The table lists the band gaps of 8 crystals that contain indium, calculated with PBE in VASP. The calculations start from structures relaxed earlier with LDA. The column of mean atomic mass is derived from the formula rather than calculated.

```
crystal    structure  band gap (eV)  mean atomic mass (u)
Sc2AlInO6         R3          3.818                  32.8
InAlSb2          R3m          0.715                  96.3
InAlSb2        P-4m2          0.800                  96.3
InCuTe2       P4/mmm          0.000                 108.4
VInO4           Cmcm          3.257                  38.3
Al4GaInN6       P3m1          1.565                  31.4
AlIn2Sb3        P3m1          0.445                 103.7
ScAlInN3        C2/m          2.229                  38.1
```

As a tendency, crystals whose band gap is larger have a lower mean atomic mass. A counterexample is VInO4, whose band gap of 3.257 eV is larger than the 1.565 eV of Al4GaInN6, while its mean atomic mass, 38.3 u, is higher than the 31.4 u found for Al4GaInN6. The band gap ranges from 0.000 eV for InCuTe2 to 3.818 eV for Sc2AlInO6. For the 3 crystals that contain antimony, the band gap averages 0.653 eV. The remaining crystals average 2.174 eV.